This table gives calculated band gap and mean nearest-neighbour distance for 8 crystals that contain yttrium. The calculations used PW91 and were run in SIESTA. The mean atomic mass is not a calculated result. It follows from the formula.

| crystal | structure | mean atomic mass (u) | band gap (eV) | mean nearest-neighbour distance (Å) |
|---|---|---|---|---|
| YPO4 | I4_1/amd | 30.65 | 5.756 | 1.6911 |
| LiYTi2O6 | Pmn2_1 | 28.76 | 2.889 | 1.9369 |
| YTi2AgO6 | Pmn2_1 | 38.85 | 1.499 | 1.9910 |
| Lu2YAlO6 | R32 | 56.18 | 2.770 | 1.9925 |
| YIn3N4 | Cmmm | 61.17 | 0.000 | 2.3669 |
| Y2InN3 | P-3m1 | 55.78 | 1.313 | 2.4146 |
| YCu5 | P6/mmm | 67.77 | 0.000 | 2.5688 |
| YS | rock salt | 60.48 | 0.000 | 2.7664 |

On the whole, the band gap drops as the mean nearest-neighbour distance rises, though not in every case. Compare Lu2YAlO6 and YTi2AgO6. The mean nearest-neighbour distance is 1.9925 Å for Lu2YAlO6 and 1.9910 Å for YTi2AgO6, so Lu2YAlO6 has the larger mean nearest-neighbour distance. Still, its band gap of 2.770 eV is larger than the 1.499 eV of YTi2AgO6. In the table, 4 crystals contain oxygen. Their mean band gap is 3.228 eV, compared with 0.328 eV for the rest.